We run HSE06 calculations in the unnamed plane-wave code on 7 point defects in crystals that contain tantalum and collect their change in volume per atom, maximum gap near the Fermi level and substitution energy in the table below.

```
crystal	crystal structure	defect	change in volume (%)	max. gap near the Fermi level (eV)	substitution energy (eV)
Li7TaO6	R3	Se-doped, cell of 56 atoms	4.4	4.732	4.179
Y3TaO7	Cmcm	La-doped, cell of 44 atoms	1.1	5.241	-0.086
Ca2Ta2O7	Fd-3m	Se-doped, cell of 44 atoms	3.5	3.031	5.967
Ta2O5	Cmmm	Ru-doped, cell of 28 atoms	-1.1	2.062	8.092
TaNO	P2_1/c	Sb-doped, cell of 48 atoms	4.4	1.454	9.665
CaTa4O11	P6_322	V-doped, cell of 32 atoms	-1.1	3.737	2.858
LiTaO3	R3c	Au-doped, cell of 70 atoms	-0.4	3.514	12.796
```

Maximum gap near the Fermi level and substitution energy tend to pull in opposite directions here: a larger maximum gap near the Fermi level usually comes with a lower substitution energy. One exception shows up with Au-doped LiTaO3 and Ru-doped Ta2O5: Au-doped LiTaO3 has the larger maximum gap near the Fermi level (3.514 eV against 2.062 eV), and still its substitution energy is higher, 12.796 eV against 8.092 eV. If we scan the maximum gap near the Fermi level column, La-doped Y3TaO7 comes out on top and Sb-doped TaNO ends up at the bottom.